The following table holds volume per atom, density and maximum zone-centre phonon frequency without LO shift of 12 crystals that contain tellurium, as computed with AM05 in SIESTA. The mean atomic mass follows from the formula of each crystal and is no output of the calculations.

```
crystal       structure  volume per atom (Å³)  density (g/cm³)  mean atomic mass (u)  max. phonon at Γ, no LO shift (cm⁻¹)
TlBiTeSe           C2/m                32.218            7.988                154.98                                   135
Cd3PbTe4           Amm2                38.014            5.760                131.85                                   141
CdTe        zinc blende                35.161            5.668                120.00                                   142
Sn5Te4S          I4/mmm                30.313            6.223                113.60                                   178
NaSc2HgTe4       P4/mmm                26.954            6.345                102.99                                   220
Na2Cd3Te4         P-43m                33.651            4.899                 99.29                                   234
RuTe2              Pa-3                21.966            8.977                118.76                                   237
MgHg2Te3           P3m1                35.483            6.304                134.71                                   245
NaLiSc2Te4       P4/mmm                25.922            5.047                 78.78                                   255
Rb2NiTe2           Immm                33.550            4.799                 96.97                                   256
Mg2GaAgTe4        I-42m                32.187            4.750                 92.08                                   269
GaCuBTe4            I-4                25.935            5.986                 93.50                                   550
```

The maximum zone-centre phonon frequency without LO shift and the mean atomic mass tend to move in opposite directions: a higher maximum zone-centre phonon frequency without LO shift usually comes with a lower mean atomic mass. Compare MgHg2Te3 with Sn5Te4S: the maximum zone-centre phonon frequency without LO shift of MgHg2Te3 is higher (245 cm⁻¹ against 178 cm⁻¹), and still its mean atomic mass is higher, at 134.71 u against 113.60 u. Likewise, the comparison of RuTe2 with NaSc2HgTe4 runs against the tendency. RuTe2 has the higher maximum zone-centre phonon frequency without LO shift, 237 cm⁻¹ compared with 220 cm⁻¹, but its mean atomic mass of 118.76 u is higher than the 102.99 u we compute for NaSc2HgTe4. GaCuBTe4 has the highest maximum zone-centre phonon frequency without LO shift in the table, at 550 cm⁻¹, and TlBiTeSe the lowest, at 135 cm⁻¹.

Whether each of these crystals can actually be made does not follow from the calculations, and some are known only on paper.